For 8 crystals of space group P6_3/mmc the table gives band gap on the k-point mesh, maximum atomic spin moment and formation energy. The numbers were calculated with PBE+U, run in VASP. Zero stands for any gap under 0.1 eV.

| crystal | gap on the k-point mesh (eV) | max. spin moment of an atom (μB) | formation energy (eV/atom) |
|---|---|---|---|
| Eu10Hg3Ru | 0.0 | 6.86 | −0.221 |
| Eu2Ga3Ir | 0.0 | 6.74 | −0.556 |
| GdZnGe | 0.0 | 6.93 | −0.651 |
| Gd3GaNi2Pd6 | 0.0 | 6.95 | −0.658 |
| MnTlBO3 | 2.4 | 4.64 | −2.004 |
| Cs2KCo3F9 | 3.0 | 2.82 | −2.627 |
| K3FeCo2F9 | 2.5 | 3.80 | −2.700 |
| Cs2KV2F9 | 2.2 | 1.89 | −3.193 |

The mean band gap on the k-point mesh is 2.6 eV for the 3 crystals that contain fluorine and 0.5 eV for all the others. Maximum atomic spin moment and band gap on the k-point mesh roughly move against each other: where the maximum atomic spin moment is larger, the band gap on the k-point mesh is mostly smaller. Compare K3FeCo2F9 and Cs2KV2F9. The maximum atomic spin moment of K3FeCo2F9 is larger (3.80 μB against 1.89 μB), but its band gap on the k-point mesh is larger (2.5 eV against 2.2 eV).